The table holds calculated isotopically pure lattice thermal conductivity at 300 K and linear thermal expansion coefficient at 300 K of 8 crystals of space group P-3m1. Method: PBEsol. Program: VASP 6.6.1.

```
crystal,"lattice thermal conductivity at 300 K, single isotopes (W/(m K))",linear thermal expansion at 300 K (×10⁻⁶/K)
SrCd2P2,4.3,13.4
SrZn2As2,5.1,14.1
Y2O3,5.9,10.9
K2PdC2,6.7,21.1
CaZn2P2,7.0,12.8
Sc2GaN3,10.7,9.2
Sc2InN3,12.0,8.8
Sc2AlN3,23.1,7.8
```

Sc2AlN3 has the highest isotopically pure lattice thermal conductivity at 300 K in the table, 23.1 W/(m K). The lowest isotopically pure lattice thermal conductivity at 300 K belongs to SrCd2P2, with 4.3 W/(m K). Sorted by linear thermal expansion coefficient at 300 K, the crystals show a mostly falling isotopically pure lattice thermal conductivity at 300 K. A crystal with a larger linear thermal expansion coefficient at 300 K usually has a lower isotopically pure lattice thermal conductivity at 300 K.

K2PdC2 does not follow this. Its linear thermal expansion coefficient at 300 K is larger than that of SrCd2P2, 21.1 ×10⁻⁶/K against 13.4 ×10⁻⁶/K. Yet its isotopically pure lattice thermal conductivity at 300 K is higher: 6.7 W/(m K) against 4.3 W/(m K). The crystals that contain scandium number 3. Their isotopically pure lattice thermal conductivity at 300 K is 15.3 W/(m K) on average, against 5.8 W/(m K) for the others. Going down the group, the isotopically pure lattice thermal conductivity at 300 K changes direction: Sc2AlN3 23.1 W/(m K), Sc2GaN3 10.7 W/(m K), Sc2InN3 12.0 W/(m K).